We calculated the distance to the site's neighbours, substitution energy and change in volume per atom of 9 point defects in crystals that contain molybdenum with PET-MAD-S 1.6, using UPET 0.3.1, and collect the results here.

| crystal | crystal structure | defect | mean distance to neighbours (Å) | substitution energy (eV) | change in volume (%) |
|---|---|---|---|---|---|
| MoP | WC type | La-doped, cell of 36 atoms | 2.66 | 2.1 | 3.725 |
| TiTa4Mo5 | P4/mmm | V-doped, cell of 40 atoms | 2.73 | 0.0 | -0.448 |
| ZrHf3Mo2N6 | R3 | Na-doped, cell of 48 atoms | 2.34 | 1.5 | -0.421 |
| NbMoN2 | P3m1 | Zr-doped, cell of 32 atoms | 2.31 | -1.0 | 1.062 |
| W2MoN3 | Cm | V-doped, cell of 36 atoms | 2.16 | -2.1 | -0.701 |
| ZrMo2 | I4_1/amd | Ti-doped, −0.8% biaxial strain in the (001) plane, cell of 24 atoms | 3.13 | 0.2 | -0.574 |
| MoP2 | Cmc2_1 | Au-doped, cell of 36 atoms | 2.62 | 3.3 | 1.925 |
| Mo3Si | Pm-3n | Zn-doped, cell of 32 atoms | 2.75 | 1.1 | 0.132 |
| Mo5SiB2 | I4/mcm | P-doped, cell of 32 atoms | 2.41 | 0.5 | 1.436 |

Of all the crystals listed, La-doped MoP has the largest change in volume per atom (3.725 %) and V-doped W2MoN3 the smallest (-0.701 %). The substitution energy and the change in volume per atom tend to move in the same direction here, so crystals with a higher substitution energy generally have a larger change in volume per atom. One exception is Na-doped ZrHf3Mo2N6, with a substitution energy of 1.5 eV and a change in volume per atom of -0.421 %, compared with Zr-doped NbMoN2, with a substitution energy of -1.0 eV and a change in volume per atom of 1.062 %. Its substitution energy is higher, but its change in volume per atom is smaller.